We ran LDA in SIESTA 5.4.2 on 14 crystals that contain titanium. What came out is the density and density of states near the Fermi level you see in the table.

| crystal | structure | density (g/cm³) | DOS within 0.2 eV of the Fermi level (states/eV per atom) |
|---|---|---|---|
| TiS2 | CdI2 type | 3.60 | 0.2 |
| Ti2Co | antifluorite | 5.69 | 0.9 |
| TiV2 | cubic Laves | 5.90 | 2.4 |
| Ti2CoCu | P2_1/m | 6.97 | 1.0 |
| TiNb4CN4 | C2/m | 7.88 | 0.4 |
| HfTi3N4 | Pm-3m | 8.05 | 0.4 |
| TiWSi2 | Pmn2_1 | 8.53 | 0.5 |
| TiNb3Ru4 | Cmmm | 10.20 | 1.0 |
| TiRu4Mo3 | Cmmm | 10.88 | 0.6 |
| Hf2TiWC4 | C2/m | 12.19 | 0.3 |
| TiTaRu2 | P4/mmm | 12.34 | 0.8 |
| TiTaW5Mo | R3m | 16.68 | 0.5 |
| TiW4 | C2/m | 16.96 | 0.6 |
| TiIr7 | Fm-3m | 20.90 | 0.6 |

Compare the density of states near the Fermi level with the density. There's no clear pattern in this table. Split the table. The 4 crystals that contain tungsten have a mean density of 13.59 g/cm³. The others have 9.24 g/cm³. For the density, the two ends are TiIr7 at 20.90 g/cm³ and TiS2 at 3.60 g/cm³.